The substitution energy, distance to the site's neighbours and density of states near the Fermi level given here for 8 point defects in crystals that contain aluminium are results of r2SCAN calculations run in VASP 6.6.1.

```
crystal     crystal structure                      defect  substitution energy (eV)  mean distance to neighbours (Å)  DOS within 0.4 eV of the Fermi level (states/eV per atom)
Al3Pt2                  P-3m1  Ge-doped, cell of 30 atoms                      1.46                            2.820                                                        0.2
Al2Pt            antifluorite  Cd-doped, cell of 24 atoms                      1.41                            2.677                                                        0.4
Al4RhIr                P4/mmm  Ru-doped, cell of 24 atoms                      0.43                            2.587                                                        0.3
LaAl2Ge2                P-3m1  Zn-doped, cell of 30 atoms                     -0.14                            2.577                                                        0.3
Al4CoPtRu2             P4/mmm  Fe-doped, cell of 32 atoms                      0.60                            2.557                                                        0.3
CaAl8Au4Si               P4mm  Pt-doped, cell of 28 atoms                     -1.17                            2.494                                                        0.3
BaAl9Fe2               P6/mmm  Co-doped, cell of 24 atoms                     -1.00                            2.453                                                        0.5
ZrAlWC                  P-6m2  Nb-doped, cell of 32 atoms                      0.20                            2.196                                                        0.5
```

Crystals with a higher substitution energy tend to have a larger distance to the site's neighbours. Nb-doped ZrAlWC has a higher substitution energy than Pt-doped CaAl8Au4Si, 0.20 eV against -1.17 eV. Its distance to the site's neighbours is nevertheless smaller, 2.196 Å against 2.494 Å. For the 3 crystals that contain platinum, the mean substitution energy is 1.16 eV, against -0.34 eV for the rest. Only neutral defects are included. Atoms added or removed are exchanged with the pure elements.